### Crystals that contain platinum: calculated longitudinal speed of sound and c-axis phonon-limited resistivity at 300 K

Calculated with PBEsol in the unnamed plane-wave code, the longitudinal speed of sound and c-axis phonon-limited resistivity at 300 K of 11 crystals that contain platinum are collected in the table below.

| crystal | longitudinal speed of sound (km/s) | c-axis phonon-limited resistivity at 300 K (μΩ cm) |
|---|---|---|
| ZrPtRuSi2 (I-4m2) | 5.97 | 13 |
| PtRu2 (CdI2 type) | 5.88 | 15 |
| Al3NiPt (P3m1) | 5.87 | 8 |
| Al3CuPt (P3m1) | 5.65 | 10 |
| Al2PtMo (P4/mmm) | 5.34 | 28 |
| Ti2Al2Cu2PdPt (P-4m2) | 5.21 | 96 |
| Al4Pt (I4/mmm) | 5.19 | 13 |
| Ti2Al2Cu2PtIr (P-4m2) | 5.03 | 87 |
| MgTaPt2 (P4/mmm) | 4.42 | 7 |
| Ag5Pt3 (R-3m) | 4.08 | 5 |
| BaGa3Pt (I4mm) | 3.67 | 40 |

At the top of the c-axis phonon-limited resistivity at 300 K range sits Ti2Al2Cu2PdPt with 96 μΩ cm. At the bottom is Ag5Pt3 with 5 μΩ cm. Longitudinal speed of sound and c-axis phonon-limited resistivity at 300 K do not appear to be related in any clear way here. Of the crystals in the table, 3 contain copper. Their mean c-axis phonon-limited resistivity at 300 K is 64 μΩ cm, compared with 16 μΩ cm for the remainder.